**Calculated mean nearest-neighbour distance and formation energy of crystals of space group Pm**

Below are 15 crystals of space group Pm with their mean nearest-neighbour distance and formation energy. The values come from MACE-MPA-0+D3(BJ) calculations run in MACE. The mean atomic mass is taken from the formula of each crystal. It is not a result of the calculations.

| crystal | mean nearest-neighbour distance (Å) | mean atomic mass (u) | formation energy (eV/atom) |
|---|---|---|---|
| Bi4Te3Se3 | 2.90 | 145.56 | -0.298 |
| HfSnSe2S2 | 2.59 | 86.54 | -0.968 |
| W3MoTe3Se5 | 2.58 | 118.76 | -0.419 |
| MgZnCd2Se4 | 2.54 | 78.80 | -0.757 |
| Al6Ga2Te3Se5 | 2.49 | 67.44 | -0.505 |
| Zn2CdHgS4 | 2.38 | 71.50 | -0.624 |
| ZrHfTiPb3O9 | 2.08 | 72.21 | -2.641 |
| Mg2Zn4Ga3InO12 | 1.97 | 37.55 | -1.928 |
| Hf2GeSnO8 | 1.96 | 56.36 | -2.714 |
| Hf2SiSnO8 | 1.95 | 52.65 | -2.983 |
| Mg3Zn5O8 | 1.95 | 32.99 | -2.018 |
| AlGa3O6 | 1.92 | 33.21 | -2.256 |
| Al3GaO6 | 1.88 | 24.67 | -2.893 |
| Zr2Si2GeSnN8 | 1.84 | 38.72 | -0.786 |
| HfSi2N4 | 1.77 | 41.53 | -1.244 |

The mean atomic mass mostly follows the mean nearest-neighbour distance. A larger mean nearest-neighbour distance usually comes with a higher mean atomic mass. Not every crystal fits. Mg3Zn5O8 has the larger mean nearest-neighbour distance (1.95 Å, against 1.77 Å for HfSi2N4) but the lower mean atomic mass (32.99 u, against 41.53 u).